None of the numbers below were measured. The maximum gap near the Fermi level and maximum shift of a host atom of these 12 point defects in crystals that contain tungsten were calculated with GFN1-xTB in tblite.

| crystal | crystal structure | defect | max. gap near the Fermi level (eV) | max. shift of a host atom (Å) |
|---|---|---|---|---|
| WMo3Se6S2 | P3m1 | Se interstitial, cell of 37 atoms | 0.240 | 1.5 |
| WMoSe4 | P-6m2 | W-on-Mo antisite, cell of 24 atoms | 1.156 | 0.0 |
| W3MoSeS7 | P3m1 | Se interstitial, cell of 49 atoms | 0.370 | 1.3 |
| WS2 | – | S vacancy, sheet, cell of 35 atoms | 1.432 | 0.2 |
| W2Se3S | P3m1 | S-on-Se antisite (site 3 of 3), cell of 24 atoms | 1.450 | 0.0 |
| W2MoSe2S4 | P3m1 | Mo-on-W antisite (site 1 of 2), cell of 36 atoms | 1.122 | 0.0 |
| WMoS4 | P-6m2 | S interstitial, cell of 25 atoms | 0.733 | 0.8 |
| W4Se7S | P3m1 | S-on-W antisite (site 2 of 4), cell of 36 atoms | 0.355 | 0.2 |
| WMo2Se6 | – | Se-on-Mo antisite (site 1 of 2), sheet, cell of 27 atoms | 0.508 | 0.1 |
| W3MoSe4S4 | P3m1 | S-on-Se antisite (site 3 of 4), cell of 36 atoms | 1.353 | 0.0 |
| W4Se3S5 | Cm | Se-on-S antisite (site 5 of 5), cell of 24 atoms | 1.534 | 0.0 |
| W4SeS7 | Pm | S vacancy (site 1 of 7), cell of 23 atoms | 0.280 | 0.1 |

Crystals with a larger maximum gap near the Fermi level tend to have a smaller maximum shift of a host atom, though not in every case. The S interstitial in WMoS4 and the S vacancy in W4SeS7 go against this trend. The S interstitial in WMoS4 has the larger maximum gap near the Fermi level (0.733 eV against 0.280 eV), yet its maximum shift of a host atom is larger, at 0.8 Å against 0.1 Å.